This table holds volume per atom, Young's modulus, transverse speed of sound and Poisson's ratio for 11 crystals that contain aluminium. The calculations used PET-OMAD-S+D3(BJ) as implemented in UPET.

```
crystal             volume per atom (Å³)  Young's modulus (GPa)  transverse speed of sound (km/s)  Poisson's ratio
YSc2Al2N5 (Cm)                      10.5                    344                               5.4            0.218
GaAlP2 (R3m)                        19.8                    112                               3.6            0.282
AlGaPN (P3m1)                       14.6                    137                               3.6            0.310
Al2AsP (R3m)                        21.1                     99                               3.5            0.292
Al4SbAsP2 (Cm)                      22.3                     87                               3.1            0.301
AlIn2P3 (P3m1)                      23.0                     86                               2.8            0.308
Al2BSb2As (I-4m2)                   22.4                     92                               2.7            0.287
AlGa3SbAs3 (Amm2)                   23.4                     88                               2.6            0.272
Al2InSbAs2 (I-4m2)                  25.8                     75                               2.5            0.297
Al2GaInSb4 (P1)                     29.2                     66                               2.2            0.288
Al2GaIn3Sb6 (Cm)                    30.5                     61                               2.1            0.295
```

Where the volume per atom is larger, the transverse speed of sound is usually lower. The trend fails for AlIn2P3 and Al2BSb2As. AlIn2P3 has the larger volume per atom of the two, 23.0 Å³ against 22.4 Å³. Still, its transverse speed of sound is higher, at 2.8 km/s against 2.7 km/s. In volume per atom, YSc2Al2N5 sits at the bottom with 10.5 Å³. Al2GaIn3Sb6 sits at the top with 30.5 Å³. Crystals that contain indium (4 of them) average 27.1 Å³ in volume per atom, the rest 19.2 Å³.